## A table of density, minimum direct gap, volume per atom and formation energy for crystals of space group Cm

Using the unnamed code with PBE+D3(BJ), we obtained the density, minimum direct gap, volume per atom and formation energy of 10 crystals of space group Cm, listed below.

```
crystal     density (g/cm³)  minimum direct gap (eV)  volume per atom (Å³)  formation energy (eV/atom)
Al2SbBr                 3.8                    0.542                  27.8                       -0.17
Zr4Se3S5                4.6                    0.618                  22.9                       -1.55
Ga6TeSe3S2              4.8                    0.888                  24.4                       -0.56
Ga6Se5S                 4.9                    0.927                  24.0                       -0.59
Al2BiBr                 5.0                    0.349                  28.2                       -0.12
NbReMoS6                6.0                    0.975                  17.5                       -1.01
NaHf2HO5                6.7                    2.996                  12.7                       -2.67
Hf4PtSe2S8              6.8                    0.791                  21.6                       -1.34
W4S3O5                  8.7                    1.299                  14.5                       -1.49
W4Te3S5                 8.8                    0.994                  20.1                       -0.60
```

W4Te3S5 shows the highest density in the table, at 8.8 g/cm³, while Al2SbBr shows the lowest, at 3.8 g/cm³. As a general tendency, the density is lower in crystals whose volume per atom is larger. The trend does not hold for Al2BiBr and Zr4Se3S5. Although Al2BiBr has the larger volume per atom (28.2 Å³ versus 22.9 Å³), its density of 5.0 g/cm³ is higher than the 4.6 g/cm³ of Zr4Se3S5. Density is mean atomic mass over volume per atom, so the heavier atoms of Al2BiBr (85.71 u against 63.51 u for Zr4Se3S5) make it the denser crystal despite its larger volume per atom.